# Computed electron affinity, ionisation energy and minimum direct gap of sheets that contain tellurium

The table lists 9 sheets that contain tellurium together with their electron affinity, ionisation energy and minimum direct gap, calculated with LDA in SIESTA. The structures used here are those obtained earlier by relaxation with PBE+D3(BJ).

```
crystal           form  electron affinity (eV)  ionisation energy (eV)  minimum direct gap (eV)
CaAsTe3       2 layers                   5.079                    5.79                     0.71
ScSbTe3   single layer                   5.105                    5.50                     0.83
Bi3SbTe6  single layer                   4.581                    5.48                     1.15
Sc2Te3        2 layers                   5.117                    5.39                     0.92
Sc2Te2Se  single layer                   5.197                    5.30                     1.02
Bi2Te3        2 layers                   4.676                    5.23                     0.60
InTe          3 layers                   4.405                    4.98                     0.67
As2Te3        2 layers                   4.357                    4.93                     0.60
WTeSe         4 layers                   3.717                    4.29                     1.40
```

Within this table, the minimum direct gap and the electron affinity show no clear relation.